Here we give the degree of spin polarisation near the Fermi level, density of states near the Fermi level and net spin moment per atom of 18 crystals that contain platinum. The values come from PBEsol calculations in GPAW. Before these calculations, all structures had been relaxed with PBE.

```
crystal,structure,degree of spin polarisation (%),DOS within 0.2 eV of the Fermi level (states/eV per atom),net moment per atom (μB)
CoPt,CsCl type,86.1,1.70,1.16
Fe5Pd3Pt2,R-3m,78.8,1.30,1.72
Ni2Pt,CdI2 type,75.7,1.64,0.54
VPt3,Cu3Au type,73.1,1.15,0.32
CoPt,P4/mmm,64.9,1.17,1.14
CoCu6Pt,P-6m2,63.5,0.84,0.20
FePtSb,P-62m,62.8,1.26,0.89
CoCuPt,P3m1,62.5,0.97,0.66
Fe3Ni3Pt2,P-4m2,59.3,0.97,1.41
Fe2Ni5Pt,Pmmm,56.7,0.79,1.19
Fe2NiPt,P2/m,56.2,0.89,1.60
CoPd2Pt,Cm,53.6,1.14,0.74
FePdPt,P3m1,51.8,0.79,1.22
MnFe4Pd3Pt2,Pm,51.1,0.73,1.75
MnFe4Ni3Pt2,Pm,38.7,0.74,1.70
Mn5Pd3Pt2,P2/m,35.2,0.43,2.21
FeNiPtMo,P4mm,32.0,0.85,0.84
MnPtSn,half-Heusler,23.9,0.65,1.24
```

In most cases, a crystal with a higher density of states near the Fermi level also has a higher degree of spin polarisation near the Fermi level. This is a tendency, not a law. CoCu6Pt and CoPd2Pt are a counterexample. With 1.14 states/eV per atom against 0.84 states/eV per atom, CoPd2Pt has the higher density of states near the Fermi level. But its degree of spin polarisation near the Fermi level is lower: 53.6 %, against 63.5 % for CoCu6Pt. CoPt (CsCl type) has the highest density of states near the Fermi level in the table, 1.70 states/eV per atom. Mn5Pd3Pt2 has the lowest, 0.43 states/eV per atom.